## Titanium-doped crystals that contain oxygen: calculated distance to the site's neighbours, gap between filled and empty levels and change in volume per atom

The following table reports calculated distance to the site's neighbours, gap between filled and empty levels and change in volume per atom for 7 titanium-doped crystals that contain oxygen, obtained with PBE in Quantum ESPRESSO.

| crystal | crystal structure | defect | mean distance to neighbours (Å) | gap between filled and empty levels (eV) | change in volume (%) |
|---|---|---|---|---|---|
| Zr3HfO8 | P-42m | Ti-doped, cell of 24 atoms | 1.8848 | 3.478 | -2.4 |
| ZrHfO4 | Cmmm | Ti-doped, cell of 24 atoms | 2.0110 | 2.692 | -2.1 |
| TaInSi2O8 | I-4m2 | Ti-doped, cell of 48 atoms | 2.1755 | 0.192 | -1.0 |
| HfO2 | P4_2/nmc | Ti-doped, −3% biaxial strain in the (001) plane, cell of 24 atoms | 1.8832 | 3.359 | -0.6 |
| VO | R-3m | Ti-doped, cell of 32 atoms | 2.1927 | 0.000 | 0.2 |
| VAl3O6 | R3 | Ti-doped, cell of 40 atoms | 2.0036 | 0.000 | 0.4 |
| CrCuGe2O6 | R3 | Ti-doped, cell of 40 atoms | 2.0507 | 0.000 | 1.2 |

The distance to the site's neighbours and the gap between filled and empty levels are inversely correlated: where the distance to the site's neighbours is larger, the gap between filled and empty levels is usually smaller. This trend is not without exceptions. Ti-doped TaInSi2O8 has a larger distance to the site's neighbours than Ti-doped VAl3O6 (2.1755 Å against 2.0036 Å), yet its gap between filled and empty levels is larger (0.192 eV against 0.000 eV). Ti-doped ZrHfO4 and Ti-doped VAl3O6 have nearly the same distance to the site's neighbours (2.0110 Å and 2.0036 Å) but clearly different values of the gap between filled and empty levels (2.692 eV and 0.000 eV).